Below are 8 sheets that contain sulfur. Their in-plane Young's modulus and mean nearest-neighbour distance come from PBEsol calculations carried out in Quantum ESPRESSO 7.5.

```
crystal	in-plane Young's modulus (N/m)	mean nearest-neighbour distance (Å)
WS2	148.1	2.3998
ReSeS	127.4	2.4299
PtS2	82.8	2.3751
HfS2	81.4	2.5554
TiS2	80.6	2.4019
ZrS2	75.5	2.5678
Sb2S3	73.7	2.6963
In2SeS	53.4	2.5771
```

A larger mean nearest-neighbour distance tends to go with a lower in-plane Young's modulus in this table. For WS2 and PtS2, the mean nearest-neighbour distance is 2.3998 Å and 2.3751 Å, and the in-plane Young's modulus is 148.1 N/m and 82.8 N/m. Here the crystal with the larger mean nearest-neighbour distance has the higher in-plane Young's modulus, against the tendency. WS2 and TiS2 have nearly the same mean nearest-neighbour distance, 2.3998 Å and 2.4019 Å, but clearly different in-plane Young's moduli, 148.1 N/m and 80.6 N/m. The highest in-plane Young's modulus belongs to WS2, at 148.1 N/m. The lowest belongs to In2SeS, at 53.4 N/m.